The table lists mean nearest-neighbour distance and formation energy for 16 crystals that contain germanium. All values were calculated with r2SCAN in VASP 6.6.1.

| crystal | structure | mean nearest-neighbour distance (Å) | formation energy (eV/atom) |
|---|---|---|---|
| ZrHfGe2O6 | Amm2 | 1.940 | -2.575 |
| Si2GeSnO8 | Cmmm | 1.820 | -2.297 |
| Sr2OsGeO6 | Fm-3m | 2.069 | -2.154 |
| Ba2CdGeO5 | Pmm2 | 2.115 | -2.065 |
| Be2SiGeAsP3 | P1 | 2.211 | -0.361 |
| HfCo6Si2Ge4 | P-6m2 | 2.390 | -0.292 |
| VIrRuGe | P4mm | 2.591 | -0.254 |
| Ge5Se4S | Immm | 2.767 | -0.136 |
| Mg2Ge2SeC2S | Fmm2 | 2.124 | -0.097 |
| LiIn2Ge | Heusler | 3.054 | 0.004 |
| MgInGe | half-Heusler | 2.867 | 0.009 |
| Si2Ge | Imm2 | 2.369 | 0.011 |
| Cd7Ge | P4/mmm | 3.114 | 0.098 |
| GeSn2Pb7 | Imm2 | 2.902 | 0.170 |
| Si7Ge2Sn7 | P3m1 | 2.529 | 0.176 |
| GeSn | P2/c | 2.742 | 0.273 |

- Sorting by formation energy roughly sorts by mean nearest-neighbour distance too. The crystals with a higher formation energy mostly show a larger mean nearest-neighbour distance.
- Not every pair fits. For Si7Ge2Sn7, the formation energy is 0.176 eV/atom, higher than the 0.004 eV/atom of LiIn2Ge. Its mean nearest-neighbour distance of 2.529 Å is smaller than the 3.054 Å of LiIn2Ge.
- Mean formation energy: -2.273 eV/atom for the 4 crystals that contain oxygen, -0.033 eV/atom for all others.
- The formation energy spans from -2.575 eV/atom for ZrHfGe2O6 to 0.273 eV/atom for GeSn.

These are calculated crystals. Some have not been made and exist only on paper. The calculations do not show which can be.